This table gives 11 arsenic vacancies in crystals that contain arsenic and their maximum shift of a host atom and outward shift of the neighbours. All values come from PBE calculations run in GPAW 26.7.0.

| crystal | crystal structure | defect | max. shift of a host atom (Å) | mean outward shift of neighbours (Å) |
|---|---|---|---|---|
| Na2LiGaAs2 | Cmce | As vacancy (site 2 of 2), cell of 23 atoms | 0.16 | -0.07 |
| Li3As | Fm-3m | As vacancy, cell of 63 atoms | 0.17 | 0.00 |
| Cu6Hg3As4S12 | R3 | As vacancy (site 2 of 2), cell of 24 atoms | 0.25 | -0.04 |
| RuOsAs4 | P2/m | As vacancy (next to 1 As, 2 Os and 1 Ru), cell of 23 atoms | 0.29 | 0.16 |
| ScAlGa4As6 | Cm | As vacancy (site 4 of 6), cell of 35 atoms | 0.47 | -0.41 |
| In4As3P | R3m | As vacancy (site 2 of 3), cell of 31 atoms | 0.48 | -0.16 |
| GaInAs2 | R3m | As vacancy (next to 4 In), cell of 31 atoms | 0.53 | -0.21 |
| AlInAs2 | P-4m2 | As vacancy, +2% biaxial strain in the (001) plane, cell of 31 atoms | 0.55 | -0.07 |
| Ga4InAs5 | R3m | As vacancy (site 2 of 5), cell of 29 atoms | 0.69 | -0.10 |
| GaAs | Pa-3 | As vacancy, cell of 31 atoms | 0.84 | -0.17 |
| Ga2SbAs | P3m1 | As vacancy, cell of 35 atoms | 2.54 | -0.66 |

Of the crystals in the table, the As vacancy in Ga2SbAs has the largest maximum shift of a host atom, at 2.54 Å. The As vacancy in Na2LiGaAs2 has the smallest, at 0.16 Å. The table shows a tendency. The larger the outward shift of the neighbours, the smaller the maximum shift of a host atom, in most cases. The As vacancy in Ga4InAs5 and the As vacancy in ScAlGa4As6 are an exception. The As vacancy in Ga4InAs5 has the larger outward shift of the neighbours (-0.10 Å against -0.41 Å). Yet its maximum shift of a host atom is larger, at 0.69 Å against 0.47 Å.